For 11 crystals of three elements, the volume per atom, density and minimum direct gap were calculated with SCAN+rVV10 in VASP. The values are given below. Mean atomic masses are taken from the formulas, not from the calculations.

```
crystal          structure  volume per atom (Å³)  density (g/cm³)  mean atomic mass (u)  minimum direct gap (eV)
Ba4PbO5               I4/m                20.222              6.9                 83.65                    2.794
Al3GaSb4             P-43m                29.046              4.6                 79.71                    0.820
SrBi2O6              P-31m                15.886              7.0                 66.84                    1.869
AlIn3P4               P3m1                24.054              4.3                 61.92                    1.503
NaTaO3    cubic perovskite                12.159              6.9                 50.39                    3.492
HfSiO4               F-43m                22.568              3.3                 45.10                    5.210
Al2GaP3               Imm2                20.273              3.0                 36.10                    2.155
Li2HfF6              P-31m                10.457              5.4                 34.04                    8.435
NaNbO3                P4mm                12.335              4.4                 32.78                    3.067
HfSi5N8                I-4                10.345              4.9                 30.78                    4.019
MgSiO3                Cmcm                 8.034              4.1                 20.08                    6.043
```

The largest minimum direct gap in the table is found for Li2HfF6 (8.435 eV), the smallest for Al3GaSb4 (0.820 eV). A larger minimum direct gap tends to go with a smaller volume per atom, though not in every case. Against the tendency, the volume per atom of HfSiO4 is larger than that of SrBi2O6 (22.568 Å³ against 15.886 Å³), although HfSiO4 has the larger minimum direct gap (5.210 eV against 1.869 eV). A mean minimum direct gap of 5.888 eV is found for the 3 crystals that contain hafnium, against 2.718 eV for the rest.